We calculated the longitudinal speed of sound, Debye temperature and mean nearest-neighbour distance of 8 crystals of space group P1 with r2SCAN, using the unnamed code. The results are listed below.

```
crystal        longitudinal speed of sound (km/s)  elastic Debye temperature (K)  mean nearest-neighbour distance (Å)
AlGa4InAs3P3                                  5.5                            376                               2.4072
Ga4In2As3P3                                   5.2                            346                               2.4211
In4Cu4TeSe3S4                                 4.2                            245                               2.3922
InCuTeS                                       4.0                            232                               2.4279
SiGeSnO6                                      3.8                            303                               1.6953
PdPt3Te7Se                                    3.8                            206                               2.6907
MgGa2TeSe3                                    3.7                            228                               2.4764
MgGa2Te3Se                                    3.4                            202                               2.5458
```

Crystals with a larger mean nearest-neighbour distance mostly have a lower Debye temperature. AlGa4InAs3P3 and SiGeSnO6 run counter to this tendency. The mean nearest-neighbour distance of AlGa4InAs3P3 (2.4072 Å) exceeds that of SiGeSnO6 (1.6953 Å), whereas the Debye temperature of AlGa4InAs3P3 (376 K) is higher than that of SiGeSnO6 (303 K). With a mean nearest-neighbour distance of 2.4072 Å for AlGa4InAs3P3 and 2.3922 Å for In4Cu4TeSe3S4, the two are close, yet their Debye temperatures differ: 376 K against 245 K. The mean nearest-neighbour distance is largest for PdPt3Te7Se, at 2.6907 Å, and smallest for SiGeSnO6, at 1.6953 Å. Calculations of this kind do not show whether all of these crystals can be made. Some of them exist only on paper.